Below you will find 11 crystals that contain tungsten. Their maximum zone-centre phonon frequency without LO shift, volume per atom and minimum optical phonon frequency were calculated with rev-vdW-DF2, and CP2K 2026.2 was the program used. Unlike the other columns, the mean atomic mass comes from the formula alone, not from the calculations.

```
crystal	structure	max. phonon at Γ, no LO shift (cm⁻¹)	mean atomic mass (u)	volume per atom (Å³)	min. optical phonon at Γ (cm⁻¹)
TaW3	Cmmm	209.83	183.12	16.341	92.90
TaWTe4	P-6m2	226.06	145.86	27.285	17.21
WTeSe	P-6m2	285.21	130.14	23.667	12.16
WMoTe3S	P3m1	385.56	115.77	24.038	23.25
WP	I4_1md	446.40	107.41	14.594	112.26
AlW	Cmmm	352.88	105.41	15.331	27.70
WSe3	P4/nmm	328.25	105.19	34.410	-73.78
WSeS	P6_3mc	409.54	98.29	19.422	18.98
WC	WC type	613.43	97.93	10.391	587.13
WSi2	I4/mmm	441.51	80.00	13.665	250.99
TiNbW2Si4	Pmm2	416.67	77.60	15.114	49.70
```

Looking down the column, WSe3 has the largest volume per atom in the table (34.410 Å³), while WC has the smallest (10.391 Å³). Next, compare volume per atom and minimum optical phonon frequency. In this table, a larger volume per atom usually goes along with a lower minimum optical phonon frequency. Exceptions do occur, such as TaW3 compared with AlW. With 16.341 Å³ against 15.331 Å³, TaW3 has the larger volume per atom, but its minimum optical phonon frequency (92.90 cm⁻¹) is higher than that of AlW (27.70 cm⁻¹). Here is another way to group the data. Taking only the 3 crystals that contain selenium, the mean volume per atom is 25.833 Å³. All the others give 17.095 Å³.

Whenever a phonon frequency in the table is negative, read it as an imaginary frequency. This means that the structure, as given, is not stable.